Results for crystals of three elements: density and basal-plane phonon-limited resistivity at 300 K

Here I collect 8 crystals of three elements together with their density and basal-plane phonon-limited resistivity at 300 K. All values come from my own r2SCAN calculations in the unnamed code.

```
crystal   structure  density (g/cm³)  basal-plane phonon-limited resistivity at 300 K (μΩ cm)
Ti3AlCu2     P4/mmm             5.60                                                     29.2
ScIrSi3        I4mm             6.59                                                     35.9
TiMoN          P3m1             7.19                                                     21.1
AlNi2Cu      P4/mmm             7.70                                                     10.8
Ti3WC4       I4/mmm             7.71                                                     26.5
Ni3CuSn2     P6/mmm             8.32                                                     14.9
Al3Ni2Pt     P4/mmm             8.61                                                      9.9
Hf3C2N       I4/mmm            13.01                                                     12.7
```

If I compare two crystals from the table, the one with the higher density more often than not has the lower basal-plane phonon-limited resistivity at 300 K. I would point to Ni3CuSn2 and AlNi2Cu as a case that goes against this. Although Ni3CuSn2 has the higher density (8.32 g/cm³, compared with 7.70 g/cm³), its basal-plane phonon-limited resistivity at 300 K (14.9 μΩ cm) is higher than that of AlNi2Cu (10.8 μΩ cm).